**Densities of states near the Fermi level of crystals that contain tungsten**

The table lists the densities of states near the Fermi level of 15 crystals that contain tungsten, calculated with HSE06 in the unnamed code. The geometries were taken from earlier relaxations with r2SCAN. The column of mean atomic mass is derived from the formula of each crystal rather than calculated.

| crystal | DOS within 0.2 eV of the Fermi level (states/eV per atom) | mean atomic mass (u) |
|---|---|---|
| Ta3W5 (Im-3m) | 0.504 | 182.8 |
| MgPt2W (P4/mmm) | 0.430 | 149.6 |
| Ta2AlW (P4_2/mmc) | 0.864 | 143.2 |
| CuW (P4/mmm) | 0.619 | 123.7 |
| CoW (P4/mmm) | 0.356 | 121.4 |
| TaW2Ge6 (C222) | 0.272 | 109.4 |
| TaNb2WC2 (P3m1) | 0.273 | 95.8 |
| Ru3WSi2 (P4/mmm) | 0.250 | 90.5 |
| TaW2Si6 (Fmmm) | 0.216 | 79.7 |
| V2W3N5 (P-6m2) | 0.358 | 72.3 |
| W2MoSi6 (Fmmm) | 0.052 | 70.2 |
| NbW2Si6 (Fmmm) | 0.225 | 69.9 |
| VW2Si6 (Fmmm) | 0.257 | 65.2 |
| TiNbWSi6 (P2) | 0.270 | 54.8 |
| ScWO4 (Cmmm) | 0.094 | 48.8 |

The highest density of states near the Fermi level in the table is that of Ta2AlW, 0.864 states/eV per atom, and the lowest is that of W2MoSi6, 0.052 states/eV per atom. For most crystals in the table, a higher density of states near the Fermi level corresponds to a higher mean atomic mass. This does not hold for TiNbWSi6 and TaW2Si6: TiNbWSi6 has the higher density of states near the Fermi level of the two, 0.270 states/eV per atom compared with 0.216 states/eV per atom, while its mean atomic mass of 54.8 u is lower than the 79.7 u of TaW2Si6. For VW2Si6 0.257 states/eV per atom, NbW2Si6 0.225 states/eV per atom, TaW2Si6 0.216 states/eV per atom, where only one element changes down its group, the density of states near the Fermi level becomes smaller at every step.